The table lists gap between filled and empty levels and defect formation energy for 9 point defects in crystals that contain calcium, calculated with PBE in Quantum ESPRESSO.

<table>
<tr><th>crystal</th><th>crystal structure</th><th>defect</th><th>gap between filled and empty levels (eV)</th><th>defect formation energy (eV)</th></tr>
<tr><td>SrCaTeS</td><td>R3m</td><td>S-on-Te antisite, cell of 28 atoms</td><td>1.733</td><td>−0.78</td></tr>
<tr><td>CaZrNb2O8</td><td>C2</td><td>O vacancy (site 1 of 4), cell of 23 atoms</td><td>0.597</td><td>5.39</td></tr>
<tr><td>Ca3PCl3</td><td>Pm-3m</td><td>Cl vacancy, cell of 27 atoms</td><td>0.534</td><td>4.49</td></tr>
<tr><td>CaPtO3</td><td>Cmcm</td><td>O vacancy (4-fold site), cell of 29 atoms</td><td>0.215</td><td>2.65</td></tr>
<tr><td>SrCa3Hg2Sn2</td><td>P-4m2</td><td>Sr-on-Ca antisite (site 2 of 3), cell of 32 atoms</td><td>0.138</td><td>−0.01</td></tr>
<tr><td>Ca2ZrHfS6</td><td>R3</td><td>Ca interstitial, cell of 31 atoms</td><td>0.115</td><td>−1.71</td></tr>
<tr><td>Ca2Ge</td><td>I4/mmm</td><td>Ge interstitial, +1.5% biaxial strain in the (001) plane, cell of 25 atoms</td><td>0.000</td><td>2.06</td></tr>
<tr><td>CaGa2P2</td><td>P6_3/mmc</td><td>Ca interstitial, cell of 31 atoms</td><td>0.000</td><td>0.90</td></tr>
<tr><td>SrCaC2O6</td><td>Pmc2_1</td><td>Ca vacancy, cell of 39 atoms</td><td>0.000</td><td>8.83</td></tr>
</table>

The highest defect formation energy belongs to the Ca vacancy in SrCaC2O6 (8.83 eV), the lowest to the Ca interstitial in Ca2ZrHfS6 (−1.71 eV). Between the gap between filled and empty levels and the defect formation energy of these crystals no clear connection appears. Among the 3 crystals that contain oxygen, the mean defect formation energy is 5.62 eV. Among the others it is 0.83 eV.

Neutral defects only. Atoms are exchanged with the pure elements.